## Mean nearest-neighbour distance, density and formation energy in crystals of four elements

This entry lists 8 crystals of four elements together with their mean nearest-neighbour distance, density and formation energy, which I obtained from LDA calculations in CP2K. The mean atomic mass is determined by the formula and is not a computed result.

```
crystal,structure,mean nearest-neighbour distance (Å),density (g/cm³),formation energy (eV/atom),mean atomic mass (u)
Mo4Te4Se3S,P3m1,2.5789,7.39,-0.45,97
BiSb3Te2Se4,Cm,2.8987,6.83,-0.22,115
Cd2SnPbS4,Cmmm,2.7644,6.53,-0.54,85
VBiAs2Br2,Pmm2,2.5525,6.21,-0.38,95
Cd6TeSeS4,P3m1,2.5429,5.31,-0.57,84
GaInCu2S4,I-4,2.2832,4.79,-0.68,55
Al2Ga2Sb3P,Amm2,2.4942,4.73,-0.21,74
Al5InPN5,P3m1,1.9362,3.97,-1.32,29
```

Crystals with a larger mean nearest-neighbour distance mostly have a higher mean atomic mass as well, though not without exceptions. Cd2SnPbS4 does not fit this: its mean nearest-neighbour distance is larger than that of Mo4Te4Se3S (2.7644 Å against 2.5789 Å), yet its mean atomic mass is lower (85 u against 97 u).